For 6 crystals of space group P-62m, Poisson's ratio and Debye temperature were calculated with the unnamed plane-wave code at the PBE level, and the results are collected below. As for the mean atomic mass, it is given by the formula rather than computed.

```json
[
  {"crystal": "LaInAu", "Poisson's ratio": 0.309, "elastic Debye temperature (K)": 200.33, "mean atomic mass (u)": 150.23},
  {"crystal": "ZrHf5N6", "Poisson's ratio": 0.244, "elastic Debye temperature (K)": 515.90, "mean atomic mass (u)": 88.98},
  {"crystal": "Mg3ZnIn2", "Poisson's ratio": 0.375, "elastic Debye temperature (K)": 185.37, "mean atomic mass (u)": 61.32},
  {"crystal": "TaNb5N6", "Poisson's ratio": 0.220, "elastic Debye temperature (K)": 722.66, "mean atomic mass (u)": 60.79},
  {"crystal": "K4GeCS6", "Poisson's ratio": 0.329, "elastic Debye temperature (K)": 199.10, "mean atomic mass (u)": 36.12},
  {"crystal": "Mg6Si2B", "Poisson's ratio": 0.227, "elastic Debye temperature (K)": 548.73, "mean atomic mass (u)": 23.65}
]
```

The order by Debye temperature is exactly the order by Poisson's ratio, turned around. The highest Poisson's ratio in the table belongs to Mg3ZnIn2, at 0.375, and the lowest to TaNb5N6, at 0.220.